# Calculated change in volume per atom, maximum atomic spin moment and gap between filled and empty levels of point defects in crystals that contain chromium

The table lists the change in volume per atom, maximum atomic spin moment and gap between filled and empty levels of 7 point defects in crystals that contain chromium, calculated with PBEsol in the unnamed code.

| crystal | crystal structure | defect | change in volume (%) | max. spin moment of an atom (μB) | gap between filled and empty levels (eV) |
|---|---|---|---|---|---|
| Sr2CrClO4 | Pbcm | Te-doped, cell of 32 atoms | 1.0 | 0.59 | 0.0 |
| NaCrSe2 | R-3m | I-doped, cell of 28 atoms | 2.6 | 2.95 | 0.0 |
| NaLiCr2F8 | Immm | Pb-doped, cell of 36 atoms | 6.3 | 2.32 | 0.0 |
| Rb3Cr2Cl9 | P6_3/mmc | Se-doped, cell of 28 atoms | 0.4 | 2.55 | 0.3 |
| CrF2 | P2_1/c | 4.17% O, −1.2% biaxial strain in the (100) plane | -3.0 | 3.03 | 0.3 |
| CsCrS2 | R-3m | P-doped, cell of 28 atoms | 0.1 | 2.71 | 0.3 |
| CrBO3 | R-3c | Co-doped, cell of 40 atoms | -1.3 | 2.41 | 0.6 |

Across the table, the gap between filled and empty levels largely falls as the change in volume per atom rises. Co-doped CrBO3 and CrF2 with 4.17% O do not follow this: Co-doped CrBO3 has the larger change in volume per atom (-1.3 % against -3.0 %), but its gap between filled and empty levels is larger (0.6 eV against 0.3 eV). The largest change in volume per atom belongs to Pb-doped NaLiCr2F8 and the smallest change in volume per atom to CrF2 with 4.17% O.